**Distance to the site's neighbours and change in volume per atom in point defects in crystals that contain oxygen, calculated values**

We tabulate the distance to the site's neighbours and change in volume per atom for 16 point defects in crystals that contain oxygen. Every entry was calculated. The method is SevenNet-l3i5, and the program is SevenNet 0.13.0.

| crystal | crystal structure | defect | mean distance to neighbours (Å) | change in volume (%) |
|---|---|---|---|---|
| YAlO3 | R32 | 12.5% Ti | 2.06 | -2.0 |
| Ba2TaFeO6 | P4/mmm | 16.7% N | 1.91 | -1.8 |
| ZrO2 | P2_1/c | 6.25% Ru | 2.13 | -0.8 |
| MgZnO2 | P3m1 | 8.33% N, +2.4% biaxial strain in the (0001) plane | 2.02 | -0.3 |
| MgZn2CdO4 | Amm2 | 25% Ag | 2.26 | -0.1 |
| ZnWO4 | P2/c | N-doped, cell of 24 atoms | 1.80 | 0.4 |
| SiO2 | rutile | F-doped, cell of 24 atoms | 1.96 | 0.8 |
| La2Si2O7 | P2_1/m | 12.5% Bi | 2.17 | 2.0 |
| Al2CuO4 | spinel | Ag-doped, cell of 28 atoms | 2.11 | 2.6 |
| LuVO4 | I4_1/a | 3.12% Se | 2.34 | 3.1 |
| IrO2 | rutile | 25% Sb | 2.04 | 3.8 |
| VInB2O6 | R-3 | Pb-doped, cell of 40 atoms | 2.41 | 5.5 |
| Cs2Al2As2O7 | Imm2 | Cl-doped, cell of 26 atoms | 2.29 | 5.7 |
| HfO2 | P2_1/c | 25% Y | 2.30 | 5.9 |
| LaAlO3 | R-3c | 12.5% Pb | 2.23 | 6.4 |
| Ta2O5 | Pmmn | 10% As | 2.55 | 10.2 |

The change in volume per atom mostly grows with the distance to the site's neighbours. A few crystals may break this pattern. MgZn2CdO4 with 25% Ag and IrO2 with 25% Sb go against this tendency. MgZn2CdO4 with 25% Ag has the larger distance to the site's neighbours, 2.26 Å against 2.04 Å. Yet its change in volume per atom is smaller, -0.1 % against 3.8 %. MgZn2CdO4 with 25% Ag and LaAlO3 with 12.5% Pb have nearly the same distance to the site's neighbours, 2.26 Å and 2.23 Å. Their change in volume per atom differs clearly, -0.1 % against 6.4 %. Of all crystals here, Ta2O5 with 10% As has the largest change in volume per atom. Its value is 10.2 %. The smallest change in volume per atom is that of YAlO3 with 12.5% Ti, at -2.0 %. 3 crystals contain zinc. Their mean change in volume per atom is 0.0 %. The mean for the others is 3.2 %.